Calculated formation energy and volume per atom of crystals of four elements

For 8 crystals of four elements, the formation energy and volume per atom were calculated with AM05 using Quantum ESPRESSO 7.5. The results are given in the table. The mean atomic mass in the table is determined by the composition alone and is not an output of the calculations.

\begin{tabular}{lrrrr}
\hline
crystal & structure & formation energy (eV/atom) & volume per atom (Å³) & mean atomic mass (u) \\
\hline
GaInBP3 & P3m1 & -0.02 & 18.895 & 48.05 \\
GaInSbAs & R3m & -0.18 & 28.526 & 95.31 \\
MgBeHg2Te4 & P3m1 & -0.28 & 31.637 & 118.11 \\
ZnHgTeSe & R3m & -0.29 & 28.654 & 118.14 \\
TiAlFeCo & F-43m & -0.60 & 11.760 & 47.41 \\
BaCaLi2Sb2 & P-3m1 & -0.94 & 27.281 & 72.47 \\
BaCaLi2As2 & P-3m1 & -0.99 & 23.141 & 56.86 \\
ZrHf2C2N & P3m1 & -1.31 & 12.120 & 81.04 \\
\hline
\end{tabular}

MgBeHg2Te4 has the largest volume per atom of all entries, 31.637 Å³, while TiAlFeCo has the smallest volume per atom, 11.760 Å³. For most pairs of crystals in the table, the one with the larger volume per atom also has the higher mean atomic mass. One deviation concerns BaCaLi2As2 and ZrHf2C2N: with 23.141 Å³ against 12.120 Å³, BaCaLi2As2 has the larger volume per atom, yet its mean atomic mass, 56.86 u, is lower than the 81.04 u of ZrHf2C2N. Whether each of these crystals can be made is not determined by these calculations, and some are known only on paper.